Below are the Poisson's ratio, lattice parameter a, transverse speed of sound and estimated Vickers hardness of 7 crystals of space group P31m that contain phosphorus. They were calculated with SevenNet-0. The program was SevenNet 0.13.0.

```
crystal        Poisson's ratio  a (Å)  transverse speed of sound (km/s)  estimated Vickers hardness (GPa)
In6Sb2AsP3               0.345  7.577                               1.7                              2.12
In6SbAs2P3               0.322  7.497                               1.9                              2.76
Al3In3Sb2As3P            0.337  7.449                               2.1                              2.92
Al3In3SbAs3P2            0.328  7.279                               2.3                              3.42
Al3GaIn2P5N              0.332  6.678                               2.9                              4.58
Al3GaIn2P6               0.313  6.919                               3.0                              4.86
Al5GaAs3P3               0.310  6.876                               3.2                              5.08
```

The table shows a tendency. The transverse speed of sound mostly falls as the lattice parameter a grows. Al3GaIn2P6 and Al3GaIn2P5N form an exception. Al3GaIn2P6 has the larger lattice parameter a of the two, with 6.919 Å against 6.678 Å. Its transverse speed of sound, however, is higher, with 3.0 km/s against 2.9 km/s. The largest lattice parameter a belongs to In6Sb2AsP3. The smallest lattice parameter a belongs to Al3GaIn2P5N. The 3 crystals that contain gallium have a mean lattice parameter a of 6.824 Å. The remaining crystals have a mean of 7.450 Å.